Distance to the site's neighbours, change in volume per atom and substitution energy, calculated for point defects in crystals that contain niobium

This brief covers 12 point defects in crystals that contain niobium. Their distance to the site's neighbours, change in volume per atom and substitution energy were calculated with PBE+D3(BJ), run in VASP.

| crystal | crystal structure | defect | mean distance to neighbours (Å) | change in volume (%) | substitution energy (eV) |
|---|---|---|---|---|---|
| NbWMo2S8 | Pmm2 | P-doped, cell of 24 atoms | 2.4326 | −0.4 | 1.978 |
| NbMo3S8 | Pmm2 | P-doped, cell of 24 atoms | 2.4343 | −0.5 | 1.931 |
| NbWSe4 | P-3m1 | Mo-doped, cell of 36 atoms | 2.5464 | −0.1 | −0.387 |
| NbSeS | P-6m2 | Cl-doped, cell of 24 atoms | 2.5600 | −0.2 | −1.069 |
| NbMoS4 | P-6m2 | Sb-doped, cell of 24 atoms | 2.5659 | 4.2 | 4.548 |
| ZrNbMo2S8 | P3m1 | Sb-doped, cell of 36 atoms | 2.6412 | 2.8 | 3.937 |
| Hf2NbTe4S2 | P3m1 | Se-doped, cell of 36 atoms | 2.6475 | 0.5 | 0.539 |
| NbSbS4 | P-6m2 | Sn-doped, cell of 24 atoms | 2.6555 | 3.3 | 3.446 |
| NbW2MoSe8 | Pmm2 | Sb-doped, cell of 24 atoms | 2.7157 | 4.5 | 3.353 |
| NbW3S8 | P-6m2 | Sb-doped, cell of 36 atoms | 2.7717 | 1.6 | 2.818 |
| NbW3Se8 | Pmm2 | Bi-doped, cell of 24 atoms | 2.7720 | 4.9 | 4.322 |
| TaNbSe3S | P3m1 | Te-doped, cell of 36 atoms | 2.7907 | 0.9 | 0.771 |

Where the change in volume per atom is larger, the distance to the site's neighbours is mostly larger too. For Sb-doped NbMoS4 and Te-doped TaNbSe3S the order is different: Sb-doped NbMoS4 has the larger change in volume per atom (4.2 % versus 0.9 %), while its distance to the site's neighbours (2.5659 Å) is smaller than that of Te-doped TaNbSe3S (2.7907 Å). Of the entries, 5 contain molybdenum. Their mean distance to the site's neighbours is 2.5579 Å, compared with 2.6777 Å for the others.

The defects are neutral, and their energies are for atoms exchanged with the pure elements.